Distance to the site's neighbours, change in volume per atom and density of states near the Fermi level for a set of gold-doped crystals

For 11 gold-doped crystals, the distance to the site's neighbours, change in volume per atom and density of states near the Fermi level were calculated with r2SCAN, using VASP 6.6.1, and are given in the following table.

| crystal | crystal structure | defect | mean distance to neighbours (Å) | change in volume (%) | DOS within 0.4 eV of the Fermi level (states/eV per atom) |
|---|---|---|---|---|---|
| RuB2 | Pmmn | Au-doped, cell of 24 atoms | 2.2862 | 2.410 | 0.33 |
| Li2GaRh | F-43m | Au-doped, cell of 32 atoms | 2.6507 | 1.799 | 0.33 |
| PtSb2 | Pa-3 | Au-doped, cell of 24 atoms | 2.7665 | 1.322 | 0.22 |
| PdPtSi | half-Heusler | Au-doped, cell of 24 atoms | 2.5238 | 1.042 | 0.40 |
| Ru | fcc | Au-doped, cell of 27 atoms | 2.7471 | 0.951 | 0.98 |
| PdTe | NiAs type | Au-doped, cell of 32 atoms | 2.8854 | 0.902 | 0.50 |
| MnPt5P | P4/mmm | Au-doped, cell of 28 atoms | 2.5809 | 0.727 | 0.36 |
| Ti2Pd | I4/mmm | Au-doped, cell of 27 atoms | 2.7605 | 0.689 | 0.71 |
| Ag | hcp | Au-doped, cell of 36 atoms | 2.9108 | 0.077 | 0.27 |
| AlAg | P3m1 | Au-doped, cell of 32 atoms | 2.9122 | 0.040 | 0.31 |
| In2Ag | I4/mcm | Au-doped, cell of 24 atoms | 2.9326 | -0.137 | 0.37 |

The largest distance to the site's neighbours in the table belongs to Au-doped In2Ag, with 2.9326 Å, and the smallest to Au-doped RuB2, with 2.2862 Å. Crystals with a larger change in volume per atom tend to have a smaller distance to the site's neighbours. The tendency does not hold for Au-doped PtSb2 and Au-doped MnPt5P. With a change in volume per atom of 1.322 %, Au-doped PtSb2 exceeds Au-doped MnPt5P (0.727 %), but the distance to the site's neighbours of Au-doped PtSb2, 2.7665 Å, is larger than that of Au-doped MnPt5P, 2.5809 Å. A further exception is Au-doped Li2GaRh, whose change in volume per atom of 1.799 % is larger than the 1.042 % of Au-doped PdPtSi, while its distance to the site's neighbours of 2.6507 Å is larger than that of Au-doped PdPtSi (2.5238 Å). The mean distance to the site's neighbours is 2.9185 Å over the 3 crystals that contain silver and 2.6501 Å over the remaining ones.